### On the density of states near the Fermi level, density and volume per atom of crystals that contain platinum

Using VASP 6.6.1 with PBEsol, the density of states near the Fermi level, density and volume per atom were computed for 13 crystals that contain platinum. The table below summarises the results.

| crystal | structure | DOS within 0.2 eV of the Fermi level (states/eV per atom) | density (g/cm³) | volume per atom (Å³) |
|---|---|---|---|---|
| Fe2PdPt5 | I4/mmm | 1.17 | 17.36 | 14.268 |
| CuPt | NiAs type | 0.42 | 16.00 | 13.424 |
| BePt2Ge | Heusler | 0.50 | 14.56 | 13.455 |
| Pt2Ir2SiGe3 | Pm | 0.15 | 13.71 | 15.455 |
| Ni2PdPt | Cmmm | 1.58 | 13.69 | 12.705 |
| PtSi | P2_13 | 0.22 | 12.60 | 14.705 |
| PtGe | P-6m2 | 0.20 | 12.20 | 18.223 |
| Cu6PtRh | P-6m2 | 0.56 | 11.57 | 12.186 |
| AlCu2Pt | P2/m | 0.33 | 11.12 | 13.037 |
| AgPt2AsO4 | Immm | 0.75 | 10.60 | 12.479 |
| Mn3Au2PtSb3 | P3m1 | 0.31 | 10.00 | 20.650 |
| La2PtGeO6 | R-3 | 0.45 | 8.47 | 12.575 |
| BaGa3Pt | I4mm | 0.49 | 8.46 | 21.268 |

Of the crystals in the table, Fe2PdPt5 had the highest density, at 17.36 g/cm³, and BaGa3Pt the lowest, at 8.46 g/cm³. Across these crystals, the density varied without any evident pattern with respect to the density of states near the Fermi level.